A table of bulk modulus, electron–phonon coupling constant, elastic constant C11 and Debye temperature for crystals of space group P6/mmm

Using the unnamed code with r2SCAN, the bulk modulus, electron–phonon coupling constant, elastic constant C11 and Debye temperature were calculated for 11 crystals of space group P6/mmm. The table below shows what came out.

```
crystal,bulk modulus (GPa),electron–phonon coupling λ,C11 (GPa),elastic Debye temperature (K)
LaCu2,72,0.5,109,189
Hf,112,0.4,209,268
Ti,119,0.4,210,499
CoSn,144,0.2,253,393
MgB2,153,0.7,450,1068
LuB2,182,0.4,442,632
ZrB2,243,0.1,581,942
HfB2,257,0.1,621,723
TiB2,261,0.1,679,1231
NbB2,296,0.8,610,872
TaB2,316,1.1,623,650
```

It is natural to ask whether the Debye temperature and the electron–phonon coupling constant are linked. For the crystals in this table, there is no clear sign that they are.